# Volume per atom and formation energy of crystals that contain antimony

Here are 13 crystals that contain antimony with their volume per atom and formation energy, all calculated with PBE in VASP 6.6.1.

```
crystal           volume per atom (Å³)  formation energy (eV/atom)
Cs4Sb3AsP2 (Cm)                  46.24                      -0.396
Ba2ZnSb2 (Ibam)                  36.78                      -0.871
BiSbTe3 (Cc)                     35.72                      -0.071
Au2BiSbTe4 (Cc)                  31.10                      -0.096
Tb5FeSb9 (P4/n)                  27.14                      -0.599
NaSbSe2 (R-3m)                   26.49                      -0.640
Cs2Na2Sb2O5 (Cm)                 25.85                      -1.482
In2BSb2P (C2/m)                  24.50                       0.232
TaSbS8 (P422)                    22.18                      -0.224
ZrV6Sb6 (P6/mmm)                 18.22                      -0.199
Zn6AlSb (R-3m)                   18.21                       0.108
BiSbP2O10 (P-1)                  13.66                      -1.611
Li16Sb2N8O (R-3)                  9.89                      -0.602
```

Cs4Sb3AsP2 has the largest volume per atom in the table, 46.24 Å³, and Li16Sb2N8O the smallest, 9.89 Å³. The volume per atom tells you little about the formation energy here. The two show no clear link in this table. The mean volume per atom is 16.47 Å³ among the crystals that contain oxygen (there are 3) and 28.66 Å³ among the others.